Listed are 13 crystals that contain carbon with their density and mean nearest-neighbour distance, as calculated by PBEsol in GPAW. Unlike the other values, the mean atomic mass was not calculated but taken from the formula.

```
crystal	density (g/cm³)	mean nearest-neighbour distance (Å)	mean atomic mass (u)
SiCO4 (F-43m)	2.136	1.4064	17.35
Si2GeC (Cmm2)	3.900	2.0613	35.20
Ca3TaAs2C (P-6m2)	4.942	2.6210	66.15
Ge6SnC (Cm)	5.629	2.2622	70.81
SnC3 (Imm2)	6.169	1.6804	38.69
ZrTiCN (P4/mmm)	6.245	2.2146	41.28
NbInC2 (P6_3mc)	6.418	2.0464	57.94
TaAl2C2 (P6_3/mmc)	7.035	2.0836	51.79
Ti2TaC3 (P-6m2)	7.090	2.0904	52.12
ZrNbC2 (Pmmn)	7.347	2.2448	52.04
Mg2Co3Pt3C2 (P-4m2)	11.069	2.1210	83.47
WMoC2 (Imm2)	12.349	2.1836	75.95
Hf2TaCN2 (Pm)	14.118	2.2289	96.33
```

The density and the mean atomic mass tend to rise together, with a higher density usually accompanied by a higher mean atomic mass. The tendency does not hold for TaAl2C2 compared with Ca3TaAs2C. With density values of 7.035 g/cm³ and 4.942 g/cm³, their mean atomic masses are 51.79 u and 66.15 u, so the mean atomic mass of TaAl2C2 is lower.

The volume per atom is 22.224 Å³ for Ca3TaAs2C and 12.224 Å³ for TaAl2C2. This difference is why Ca3TaAs2C is less dense although its atoms are heavier: density is mean atomic mass divided by volume per atom. The tendency is also broken by ZrNbC2 and Ge6SnC: the density is higher for ZrNbC2 (7.347 g/cm³) than for Ge6SnC (5.629 g/cm³), yet the mean atomic mass of ZrNbC2, 52.04 u, is lower than the 70.81 u found for Ge6SnC. Despite the heavier atoms of Ge6SnC, its density is lower than that of ZrNbC2. The volume per atom is larger (20.889 Å³ against 11.761 Å³), and since density is mass over volume per atom, this accounts for the difference.